**Crystals that contain selenium: elastic constant C33 and longitudinal speed of sound**

The following table gives calculated values of elastic constant C33 and longitudinal speed of sound for 14 crystals that contain selenium. All calculations used Stillinger-Weber and were run in LAMMPS 22 Jul 2025.

```
crystal       structure  C33 (GPa)  longitudinal speed of sound (km/s)
ZnCd4Te4Se        I-4m2         69                                3.60
ZnHgSe2           P-4m2         79                                3.55
Zn5Te4Se          I-4m2         83                                4.03
Cd4TeSe3           P3m1         93                                3.84
Cd6TeSe5           P3m1         96                                3.91
Hg3SeS2            P31m         98                                3.41
Zn2CdTe2Se         P3m1        100                                3.90
Zn5HgTe3Se3        P3m1        102                                4.13
Cd2Hg2SeS3         P3m1        108                                3.93
Cd2SeS             P3m1        112                                4.45
Zn3Hg2Se3S2         R3m        112                                4.05
ZnCd2HgSe2S2        R3m        115                                4.25
Zn3Cd5SeS7          R3m        132                                5.11
Zn3HgSeS3           R3m        136                                4.90
```

Reading down the longitudinal speed of sound column, the highest value is that of Zn3Cd5SeS7, 5.11 km/s, and the lowest value is that of Hg3SeS2, 3.41 km/s. As a rule, though not without exception, a crystal with a higher longitudinal speed of sound also has a higher elastic constant C33. The trend does not hold for every pair. Zn5Te4Se has the higher longitudinal speed of sound (4.03 km/s against 3.41 km/s), yet its elastic constant C33 is lower than that of Hg3SeS2 (83 GPa against 98 GPa). For the 7 entries that contain sulfur, the longitudinal speed of sound averages 4.30 km/s. For all other entries it averages 3.85 km/s. The longitudinal speed of sound hardly separates Zn5Te4Se (4.03 km/s) from Zn3Hg2Se3S2 (4.05 km/s). The elastic constant C33 does: 83 GPa against 112 GPa.